Computed minimum direct gap, ionisation energy, energy above the bulk and electron affinity for a set of sheets that contain bromine

We start with 7 sheets that contain bromine. Their minimum direct gap, ionisation energy, energy above the bulk and electron affinity were calculated with r2SCAN+D3(BJ) in the unnamed plane-wave code, and the table shows the results.

| crystal | form | minimum direct gap (eV) | ionisation energy (eV) | energy above the bulk (J/m²) | electron affinity (eV) |
|---|---|---|---|---|---|
| NbBr2O | single layer | 1.34 | 5.964 | 0.244 | 4.821 |
| CdBr2 | 3 layers | 3.65 | 7.579 | 0.202 | 3.926 |
| IrBr3 | single layer | 2.18 | 6.046 | 0.239 | 3.904 |
| CaHBr | 2 layers | 4.68 | 7.158 | 0.302 | 2.481 |
| Nb2SeS3Br4 | 2 layers | 1.57 | 5.771 | 0.269 | 4.216 |
| BiBrO | 2 layers | 3.05 | 7.440 | 0.323 | 4.765 |
| AuBr | 3 layers | 1.98 | 5.508 | 0.283 | 3.528 |

The energy above the bulk ranges from 0.202 J/m² for CdBr2 up to 0.323 J/m² for BiBrO. There is no obvious tendency connecting energy above the bulk and minimum direct gap in this table, so one cannot be used to guess the other.